### Crystals of space group I4/mmm: elastic constant C33, mean nearest-neighbour distance and maximum zone-centre phonon frequency without LO shift

The following table covers 9 crystals of space group I4/mmm and gives their elastic constant C33, mean nearest-neighbour distance and maximum zone-centre phonon frequency without LO shift as calculated with PET-OMat-S in UPET.

| crystal | C33 (GPa) | mean nearest-neighbour distance (Å) | max. phonon at Γ, no LO shift (cm⁻¹) |
|---|---|---|---|
| ScRe5Sn2C2 | 364 | 2.2635 | 761.7 |
| Nb3V2N5 | 518 | 2.1306 | 559.2 |
| Al2Co | 172 | 2.5046 | 432.2 |
| AlGa2Fe9 | 116 | 2.4849 | 359.2 |
| TaAl2Cu | 137 | 2.7206 | 310.9 |
| K3Cd2Cl7 | 40 | 2.7796 | 238.9 |
| CoAgSn | 129 | 2.6507 | 212.1 |
| YScPb | 122 | 3.1447 | 202.0 |
| Au3Sn | 121 | 3.0181 | 110.3 |

Crystals with a higher maximum zone-centre phonon frequency without LO shift mostly have a higher elastic constant C33 as well. Compare AlGa2Fe9 and CoAgSn. The maximum zone-centre phonon frequency without LO shift of AlGa2Fe9 is higher, 359.2 cm⁻¹ against 212.1 cm⁻¹, yet its elastic constant C33 of 116 GPa is lower than the 129 GPa of CoAgSn. The elastic constant C33 ranges from 40 GPa for K3Cd2Cl7 up to 518 GPa for Nb3V2N5.